The electron affinity and ionisation energy of films that contain selenium

For 14 films that contain selenium, the table gives the electron affinity and ionisation energy. These are calculated values, obtained with PBE in GPAW 26.7.0.

<table>
<tr><th>crystal</th><th>crystal structure</th><th>film</th><th>electron affinity (eV)</th><th>ionisation energy (eV)</th></tr>
<tr><td>CdHgTeSe(11-20)</td><td>P3m1</td><td>6.8 Å</td><td>4.096</td><td>5.5</td></tr>
<tr><td>Zn2TeSe(11-20)</td><td>–</td><td>8 Å, Te at the surface</td><td>3.417</td><td>5.6</td></tr>
<tr><td>Na3AsSe4(100)</td><td>P-42_1c</td><td>18.6 Å</td><td>4.791</td><td>5.5</td></tr>
<tr><td>BaSe(110)</td><td>rock salt</td><td>14.1 Å</td><td>2.189</td><td>3.9</td></tr>
<tr><td>Pd2TeSe3(100)</td><td>P2_1</td><td>12.1 Å</td><td>4.286</td><td>4.8</td></tr>
<tr><td>Zn2SeS(010)</td><td>Pmc2_1</td><td>20.5 Å</td><td>4.124</td><td>5.7</td></tr>
<tr><td>MgSe(110)</td><td>rock salt</td><td>7.8 Å</td><td>3.819</td><td>5.1</td></tr>
<tr><td>GaCuSe2(110)</td><td>I-42d</td><td>12.0 Å</td><td>4.329</td><td>5.1</td></tr>
<tr><td>Ge5Te3SeS(010)</td><td>Cm</td><td>6.2 Å</td><td>4.246</td><td>5.0</td></tr>
<tr><td>ZnAg2SiSe4(100)</td><td>I-4</td><td>6.0 Å</td><td>4.031</td><td>5.6</td></tr>
<tr><td>Cd3TeSeS(100)</td><td>Imm2</td><td>8.9 Å</td><td>4.287</td><td>5.4</td></tr>
<tr><td>Zn2CdSeS2(100)</td><td>Imm2</td><td>6.0 Å</td><td>3.936</td><td>5.8</td></tr>
<tr><td>LiCrSeS(11-20)</td><td>R3m</td><td>7.2 Å</td><td>4.561</td><td>4.6</td></tr>
<tr><td>GeSn2Te2Se(010)</td><td>P2_1/m</td><td>6.5 Å</td><td>4.047</td><td>4.6</td></tr>
</table>

Across the table, the ionisation energy does not follow the electron affinity in any obvious way. The ionisation energy is highest for Zn2CdSeS2(100), with 5.8 eV, and lowest for BaSe(110), with 3.9 eV. If we split the table, the 4 crystals that contain zinc come to a mean ionisation energy of 5.7 eV, compared with 5.0 eV for the remaining ones.